Results for crystals of two elements: effective hole mass and effective electron mass

For 15 crystals of two elements, the effective hole mass and effective electron mass were calculated with r2SCAN+D3(BJ) using GPAW 26.7.0, and the results are collected in the table below. The mean atomic mass is not a result of the calculations. It follows directly from the chemical formula.

```
crystal              mean atomic mass (u)  hole mass (mₑ)  electron mass (mₑ)
BeS (zinc blende)                      21            0.46               0.362
MgO (rock salt)                        20            0.90               0.375
ZnS (wurtzite)                         49            0.50               0.200
SiP2 (Pbam)                            30            0.69               0.315
PbI2 (P6_3mc)                         154            1.03               0.361
GaP (zinc blende)                      50            0.23               0.301
HgBr (I4/mmm)                         140            0.72               0.357
Li3P (P6/mmm)                          13            0.68               0.389
RuO4 (P-43n)                           33            3.63               2.218
GaS (P6_3/mmc)                         51            0.47               0.551
PBr2 (P-1)                             64            1.46               1.070
CuI (P4/nmm)                           95            0.60               0.231
ZrS2 (P6_3mc)                          52            0.87               0.708
Mg2C (antifluorite)                    20            0.39               0.266
CaF2 (fluorite)                        26            1.96               0.560
```

On the whole, the effective electron mass is larger where the effective hole mass is larger. HgBr and GaS go against this tendency. The effective hole mass is larger for HgBr (0.72 mₑ) than for GaS (0.47 mₑ), whereas the effective electron mass of HgBr, 0.357 mₑ, is smaller than that of GaS, 0.551 mₑ. RuO4 has the largest effective electron mass in the table, at 2.218 mₑ, whereas the smallest effective electron mass belongs to ZnS, at 0.200 mₑ.